This table holds the mean nearest-neighbour distance, density of states near the Fermi level and surface energy of 10 films with (10-10) faces. The numbers come from r2SCAN calculations run in the unnamed plane-wave code.

```
crystal,crystal structure,film,mean nearest-neighbour distance (Å),DOS within 0.2 eV of the Fermi level (states/eV per atom),surface energy (J/m²)
CoS(10-10),NiAs type,5.7 Å,2.237,0.960,0.62
CaMg2(10-10),P6_3/mmc,5.4 Å,3.182,0.763,0.69
Zn2Al7(10-10),P-31m,4.2 Å,2.779,0.395,1.02
CoCuSn2(10-10),P-3m1,10.3 Å,2.534,0.704,1.17
RhPb(10-10),P6/mmm,6.5 Å,2.728,0.746,1.17
CrAg2O2(10-10),P-3m1,7.6 Å,2.042,0.309,1.21
HfN(10-10),NiAs type,5.4 Å,2.174,0.227,2.09
CoPdO2(10-10),R-3m,5.0 Å,1.857,0.553,2.14
Cr2N(10-10),P-31m,16.3 Å,1.892,0.899,2.60
Ta2C(10-10),CdI2 type,16.1 Å,2.163,0.511,3.92
```

The mean nearest-neighbour distance is largest for CaMg2(10-10) (3.182 Å) and smallest for CoPdO2(10-10) (1.857 Å). Compare the mean nearest-neighbour distance and surface energy columns. Mostly, where the mean nearest-neighbour distance is larger, the surface energy is lower.

Take Zn2Al7(10-10) and CoS(10-10). The mean nearest-neighbour distance of Zn2Al7(10-10) is larger (2.779 Å vs. 2.237 Å), but its surface energy is higher (1.02 J/m² vs. 0.62 J/m²). This goes against the trend. Similar mean nearest-neighbour distance does not mean similar surface energy. HfN(10-10) has 2.174 Å and Ta2C(10-10) has 2.163 Å. But the surface energy is 2.09 J/m² for HfN(10-10) and 3.92 J/m² for Ta2C(10-10).